This table lists the maximum zone-centre phonon frequency without LO shift, effective hole mass and longitudinal speed of sound of 14 crystals that contain phosphorus. We calculate all values with PBE in CP2K.

\begin{tabular}{lrrr}
\hline
crystal & max. phonon at Γ, no LO shift (cm⁻¹) & hole mass (mₑ) & longitudinal speed of sound (km/s) \\
\hline
GaBP2 (P3m1) & 703.18 & 0.315 & 7.55 \\
GaB2PN2 (P3m1) & 968.50 & 0.381 & 9.14 \\
B2PN (R3m) & 974.92 & 0.307 & 12.17 \\
Al3AsP2 (I-4m2) & 433.50 & 0.304 & 7.05 \\
AlGaInP3 (Imm2) & 418.57 & 0.223 & 5.86 \\
AlB2PN2 (P3m1) & 960.84 & 0.382 & 11.02 \\
PtP2 (Pa-3) & 490.64 & 0.230 & 6.15 \\
B3SbAsP (P3m1) & 759.77 & 0.271 & 7.47 \\
AlP (wurtzite) & 428.31 & 0.432 & 7.93 \\
Al4AsP3 (P-43m) & 418.26 & 0.312 & 7.25 \\
ZrCoP (half-Heusler) & 288.06 & 1.242 & 6.53 \\
Ga3In2As2P3 (Cm) & 348.62 & 0.074 & 4.91 \\
AlB2SbP2 (P3m1) & 691.48 & 0.285 & 7.29 \\
Al2AsP (P-4m2) & 403.97 & 0.281 & 6.68 \\
\hline
\end{tabular}

The data show a tendency for the maximum zone-centre phonon frequency without LO shift to follow the longitudinal speed of sound, so crystals with a higher longitudinal speed of sound mostly show a higher maximum zone-centre phonon frequency without LO shift. Al4AsP3 and PtP2 run against this tendency: Al4AsP3 has the higher longitudinal speed of sound (7.25 km/s against 6.15 km/s), yet its maximum zone-centre phonon frequency without LO shift is lower (418.26 cm⁻¹ against 490.64 cm⁻¹). The longitudinal speed of sound of AlP (7.93 km/s) is higher than that of AlB2SbP2 (7.29 km/s), and still the maximum zone-centre phonon frequency without LO shift of AlP, 428.31 cm⁻¹, is lower than the 691.48 cm⁻¹ of AlB2SbP2. This pair also runs against the tendency.